# Minimum direct gap and minimum optical phonon frequency of crystals that contain nitrogen

Calculations with PBEsol in the unnamed code give the minimum direct gap and minimum optical phonon frequency for the 13 crystals that contain nitrogen in the table below.

```
crystal      structure  minimum direct gap (eV)  min. optical phonon at Γ (cm⁻¹)
LaHfNO2           Pmma                    1.280                          -230.31
Y3Sc4InN8         Pmmm                    0.182                           -92.63
Y6AlGaN8          C2/m                    0.748                            59.84
AgCSN              R3m                    2.507                            67.15
Y2ScGaN4           R3m                    1.303                            77.29
YGaInN3           P3m1                    1.407                            79.18
HfAlCN            P3m1                    0.220                            88.91
VZn2N3          Cmc2_1                    1.361                           107.53
Al3P2N          Cmc2_1                    1.988                           116.98
CuPN2            I-42d                    2.004                           119.66
Ca3LiMgB3N6       R-3m                    2.677                           125.94
Si2GeN4         P2_1/m                    3.749                           134.81
SiGe5N8           R-3m                    2.127                           149.67
```

- If we compare two crystals, the one with the higher minimum optical phonon frequency will in most cases also have the larger minimum direct gap.
- VZn2N3 and AgCSN go against this. Although VZn2N3 has the higher minimum optical phonon frequency of the two (107.53 cm⁻¹ and 67.15 cm⁻¹), its minimum direct gap of 1.361 eV is smaller than the 2.507 eV of AgCSN.
- Of all the crystals in the table, SiGe5N8 has the highest minimum optical phonon frequency, 149.67 cm⁻¹, and LaHfNO2 the lowest, -230.31 cm⁻¹.

When you read the phonon frequencies below, look first for negative numbers. By convention these denote imaginary frequencies, which show that the structure in this form is not stable.